### The electron affinity, ionisation energy and minimum direct gap of films that contain gallium from calculation

The table below gives the electron affinity, ionisation energy and minimum direct gap for 17 films that contain gallium, all of them calculated with LDA in CP2K 2026.2. I took the crystal structures from earlier relaxations performed with PBEsol.

| crystal | crystal structure | film | electron affinity (eV) | ionisation energy (eV) | minimum direct gap (eV) |
|---|---|---|---|---|---|
| AlGaO3(0001) | R-3 | 8.8 Å | 3.38 | 7.029 | 3.65 |
| AlGa4P2N3(11-20) | R3m | 3.4 Å | 3.63 | 5.929 | 2.35 |
| GaP(110) | zinc blende | 3.8 Å | 3.98 | 5.724 | 1.99 |
| GaAs(10-10) | wurtzite | 3.5 Å | 3.69 | 5.352 | 1.89 |
| AlGa2As3(11-20) | P3m1 | 4.0 Å | 3.79 | 5.412 | 1.79 |
| AlGa2N3(11-20) | P3m1 | 7.9 Å | 4.21 | 5.914 | 1.76 |
| GaAlN2(100) | Pmn2_1 | 4.7 Å | 4.12 | 5.757 | 1.64 |
| GaN(110) | zinc blende | 7.9 Å | 4.59 | 6.074 | 1.62 |
| GaAlAs2(010) | Cm | 10.0 Å | 4.02 | 5.342 | 1.50 |
| AlGa3As3P(11-20) | R3m | 7.9 Å | 4.21 | 5.224 | 1.48 |
| AlGaInAs3(010) | Imm2 | 4.1 Å | 3.97 | 5.295 | 1.33 |
| AlGa2InSb4(11-20) | P3m1 | 8.8 Å | 4.07 | 5.006 | 1.18 |
| AlGa3As2P2(11-20) | R3m | 9.8 Å | 4.52 | 5.294 | 1.17 |
| GaCuSeS(010) | Cc | 15.4 Å | 4.43 | 5.253 | 0.82 |
| AlGaPN(11-20) | P3m1 | 8.7 Å | 4.42 | 5.152 | 0.73 |
| Ga3In2As5(11-20) | R3m | 6.2 Å | 4.78 | 5.056 | 0.57 |
| GaInCu2O4(11-20) | P-3m1 | 7.8 Å | 4.79 | 5.003 | 0.21 |

The ionisation energy ranges from 5.003 eV for GaInCu2O4(11-20) to 7.029 eV for AlGaO3(0001). As a rule, though not without exception, a crystal with a larger minimum direct gap also has a higher ionisation energy here.

An exception is GaP(110): its minimum direct gap of 1.99 eV is larger than that of GaN(110) (1.62 eV), but its ionisation energy is lower, 5.724 eV compared with 6.074 eV. Splitting the table, the 4 crystals that contain indium average 5.090 eV in ionisation energy, while the others average 5.650 eV.